## Fermi velocities in crystals that contain tungsten

For 15 crystals that contain tungsten, the Fermi velocities given below were calculated with PBE, using GPAW. Before these calculations, the structures had been relaxed with PBEsol. The column of mean atomic mass depends only on the formula of each crystal, not on the calculations.

| crystal | structure | mean Fermi velocity (×10⁵ m/s) | mean atomic mass (u) |
|---|---|---|---|
| TaWC2 | P4/mmm | 8.34 | 97.2 |
| W3Mo | R-3m | 7.82 | 161.9 |
| WMo | Cmme | 7.34 | 139.9 |
| W3Mo | P2/m | 7.34 | 161.9 |
| WMoN2 | Pmm2 | 5.52 | 77.0 |
| ZnAlW2 | P4/mmm | 5.40 | 115.0 |
| WSiGe | I4mm | 4.97 | 94.9 |
| NbW | R-3m | 4.89 | 138.4 |
| WMo3 | P4/mmm | 4.77 | 117.9 |
| CoW | Pmma | 3.78 | 121.4 |
| RuWN2 | P3m1 | 3.69 | 78.2 |
| TaWC2 | Pmm2 | 3.66 | 97.2 |
| NbWC2 | Pmm2 | 3.63 | 75.2 |
| VWC2 | Pmm2 | 2.94 | 64.7 |
| TiWC2 | Pmm2 | 2.65 | 63.9 |

TaWC2 (P4/mmm) has the highest Fermi velocity in the table, 8.34 ×10⁵ m/s. The lowest value, 2.65 ×10⁵ m/s, belongs to TiWC2. The Fermi velocity and the mean atomic mass tend to increase together across the table. WMoN2 departs from this tendency: its Fermi velocity is higher than that of CoW (5.52 ×10⁵ m/s against 3.78 ×10⁵ m/s), yet its mean atomic mass is lower (77.0 u against 121.4 u). The mean Fermi velocity is 6.56 ×10⁵ m/s for the 5 crystals that contain molybdenum and 4.39 ×10⁵ m/s for the rest.